Crystals that contain carbon: shear modulus and elastic constant C33

Below are the shear modulus and elastic constant C33 of 10 crystals that contain carbon. They were calculated with PBEsol. The program was the unnamed code.

| crystal | structure | shear modulus (GPa) | C33 (GPa) |
|---|---|---|---|
| TaNbC2 | P4/nmm | 218.0 | 742.9 |
| NaIn2TlC2 | P-6m2 | 19.7 | 56.6 |
| ZrSiC2 | P6_3mc | 44.4 | 251.2 |
| NbSiC2 | R3m | 78.2 | 386.1 |
| Ti7NbC4 | R3m | 72.1 | 306.6 |
| VMoSi2C4 | P3m1 | 84.4 | 409.0 |
| ZrTi2WC4 | I-4m2 | 205.5 | 627.3 |
| HfNb2CN2 | P-3m1 | 174.9 | 474.4 |
| Al3SiC2 | P6_3/mmc | 57.4 | 228.6 |
| Ti3GaC2 | P6_3/mmc | 135.2 | 313.4 |

Among these crystals, the shear modulus is highest for TaNbC2 (218.0 GPa). It is lowest for NaIn2TlC2 (19.7 GPa). Crystals with a higher elastic constant C33 mostly have a higher shear modulus as well. ZrSiC2 and Al3SiC2 go against this tendency. The elastic constant C33 of ZrSiC2 is higher, at 251.2 GPa against 228.6 GPa. Yet its shear modulus is lower, at 44.4 GPa against 57.4 GPa.